# Computed formation energy, band gap and volume per atom of selected crystals that contain scandium

Below are the formation energy, band gap and volume per atom of 11 crystals that contain scandium. They were calculated, not measured. The method was PBE, and the program was GPAW 26.7.0. Mean atomic masses come from the formulas alone. No calculation was needed for them. Volumes from PBE tend to be slightly larger than measured ones. The densities come out slightly too low as a result.

```
crystal,structure,formation energy (eV/atom),band gap (eV),mean atomic mass (u),volume per atom (Å³)
ScBP2,C2/m,-0.60,0.00,29.43,14.756
LaScO3,cubic perovskite,-3.32,2.85,46.37,13.488
ScTaC2,P6_3/mmc,-0.63,0.00,62.48,11.727
Sc3Hf3FeTe2,Amm2,-0.53,0.00,109.04,21.126
ScHfAlGa,Imma,-0.40,0.00,80.04,18.867
KScHf2O6,P4/mmm,-2.89,1.75,53.70,13.630
RbScNiN2,P-4m2,-0.48,0.00,43.43,18.750
Sc2AlGaN4,P4/mmm,-1.13,0.24,30.33,10.477
Sc7ZrN8,Fm-3m,-1.93,0.00,32.37,11.493
ScSn3As4,Pm-3m,-0.32,0.00,87.60,23.621
SrSc2HfO6,P4/mmm,-2.83,1.65,45.20,12.791
```

The table shows a tendency. A higher formation energy usually comes with a smaller band gap. Sc2AlGaN4 does not fit this pattern when set beside Sc7ZrN8. Its formation energy is higher, −1.13 eV/atom against −1.93 eV/atom. Its band gap is larger, 0.24 eV against 0.00 eV.